**Elastic constant C11 and volume per atom of crystals that contain carbon**

Each row is one of 16 crystals that contain carbon. The elastic constant C11 and volume per atom come from calculations with MACE-MPA-0. The program was MACE 0.3.16.

```
crystal             C11 (GPa)  volume per atom (Å³)
PtSnPbC (P3m1)           85.9                21.515
Ta4GeC3 (P-43m)         105.0                16.329
Si14GeC (P-42m)         110.2                19.083
CaPbC2O6 (R-3)          131.4                13.969
Ti4GeC3 (P-43m)         157.7                15.219
Ti4In2CO (P-3m1)        212.2                14.925
Ge5C3 (P-43m)           233.5                14.592
Ti7TaC4 (R3m)           267.9                13.344
Mn6GaInC2 (P4/mmm)      277.7                12.081
Nb5SiC6 (P31m)          307.7                12.788
WSiC2 (R3m)             316.9                11.499
SiC (P-6m2)             348.5                10.935
HfTa2SiC2 (P-3m1)       353.9                13.601
TiTaC (R3m)             366.2                13.484
TiSi4C5 (R3m)           379.2                11.125
Nb2MoCN2 (P-6m2)        486.1                10.865
```

Nb2MoCN2 has the highest elastic constant C11 in the table, at 486.1 GPa. PtSnPbC has the lowest elastic constant C11, at 85.9 GPa. Compare the elastic constant C11 with the volume per atom. In most cases the crystal whose elastic constant C11 is higher has the smaller volume per atom. HfTa2SiC2 is an exception. Its elastic constant C11 is higher than that of Mn6GaInC2 (353.9 GPa against 277.7 GPa). Yet its volume per atom is larger: 13.601 Å³ against 12.081 Å³. Likewise, compare TiTaC with WSiC2. With 366.2 GPa, TiTaC has the higher elastic constant C11, while WSiC2 has 316.9 GPa. Still, the volume per atom of TiTaC is larger: 13.484 Å³, whereas WSiC2 has 11.499 Å³.